### Screening crystals that contain oxygen by electronic permittivity, maximum zone-centre phonon frequency without LO shift, density and mean nearest-neighbour distance

The table below lists the electronic permittivity, maximum zone-centre phonon frequency without LO shift, density and mean nearest-neighbour distance of 10 crystals that contain oxygen, calculated with PBE in Quantum ESPRESSO.

| crystal | structure | electronic relative permittivity | max. phonon at Γ, no LO shift (cm⁻¹) | density (g/cm³) | mean nearest-neighbour distance (Å) |
|---|---|---|---|---|---|
| CaBi2O4 | Cmcm | 7.1 | 487.8 | 7.8 | 2.36 |
| TaAlO4 | Cmmm | 4.6 | 823.0 | 7.1 | 1.96 |
| LaAlO3 | Imma | 4.7 | 726.1 | 6.3 | 2.03 |
| BaO2 | I4/mmm | 3.5 | 874.2 | 5.4 | 1.91 |
| ZrTiO4 | P2_12_12 | 6.2 | 760.9 | 4.8 | 1.96 |
| TiO2 | P4_2/nmc | 7.7 | 627.5 | 4.3 | 1.89 |
| CdHClO | P6_3mc | 3.5 | 3727.5 | 4.2 | 1.76 |
| MgZnO2 | I-42d | 3.8 | 525.3 | 4.1 | 1.99 |
| HfSiO4 | F-43m | 2.2 | 1050.1 | 3.2 | 1.68 |
| K2CO3 | C2/c | 2.3 | 1359.0 | 2.3 | 1.79 |

At the two ends of the maximum zone-centre phonon frequency without LO shift range stand CdHClO, at the top with 3727.5 cm⁻¹, and CaBi2O4, at the bottom with 487.8 cm⁻¹. Sorting the table by maximum zone-centre phonon frequency without LO shift shows the mean nearest-neighbour distance mostly decreasing as the maximum zone-centre phonon frequency without LO shift increases. The rule does not hold for every pair. Although TaAlO4 has the higher maximum zone-centre phonon frequency without LO shift (823.0 cm⁻¹, compared with 627.5 cm⁻¹ for TiO2), its mean nearest-neighbour distance of 1.96 Å is larger than the 1.89 Å of TiO2.

PBE usually gives volumes slightly larger than measured, and so densities slightly too low.